# Values of band gap, electron affinity and ionisation energy for films that contain arsenic

With HSE06 in VASP 6.6.1, the band gap, electron affinity and ionisation energy were calculated for 16 films that contain arsenic, and the table collects the results. All structures used here had previously been relaxed with r2SCAN.

| crystal | crystal structure | film | band gap (eV) | electron affinity (eV) | ionisation energy (eV) |
|---|---|---|---|---|---|
| CdGeAs2(110) | I-42d | 6.4 Å | 1.0 | 4.50 | 5.5 |
| In5AsP3N(010) | Imm2 | 8.2 Å | 1.0 | 4.33 | 5.3 |
| Al5As3P2(11-20) | R3m | 4.0 Å | 2.8 | 3.46 | 6.3 |
| Al3GaBiAs3(11-20) | R3m | 6.2 Å | 0.6 | 4.68 | 5.3 |
| Al3SbAs2(11-20) | P3m1 | 4.1 Å | 2.5 | 3.44 | 6.0 |
| AlAs(10-10) | wurtzite | 10.4 Å | 2.3 | 3.53 | 5.8 |
| ZnSnAs2(110) | I-42d | 10.3 Å | 0.9 | 4.33 | 5.2 |
| Al2InSbAs2(100) | Imm2 | 8.4 Å | 1.5 | 3.82 | 5.4 |
| In3SbAsP(100) | Imm2 | 8.7 Å | 1.3 | 3.80 | 5.1 |
| KSn2AsBr2(11-20) | P-6m2 | 4.2 Å | 1.8 | 3.06 | 4.8 |
| In2SbAs(11-20) | P3m1 | 6.7 Å | 1.3 | 4.06 | 5.4 |
| Ga2In3Sb2As3(11-20) | R3m | 8.6 Å | 1.4 | 3.71 | 5.1 |
| In2AgAsSe2(100) | I-4m2 | 8.5 Å | 0.5 | 4.51 | 5.0 |
| KSnAs(10-10) | P6_3mc | 7.1 Å | 0.8 | 2.61 | 3.4 |
| In5Sb3As2(11-20) | R3m | 9.0 Å | 1.3 | 3.74 | 5.1 |
| Al3Sb2As(010) | Imm2 | 19.1 Å | 1.3 | 4.04 | 5.3 |

Where the band gap is larger, the electron affinity is mostly smaller. An exception is Al2InSbAs2(100): its band gap is larger than that of KSnAs(10-10) (1.5 eV against 0.8 eV), yet its electron affinity is larger (3.82 eV against 2.61 eV). The band gap of Al5As3P2(11-20), 2.8 eV, is the largest in the table, and that of In2AgAsSe2(100), 0.5 eV, is the smallest.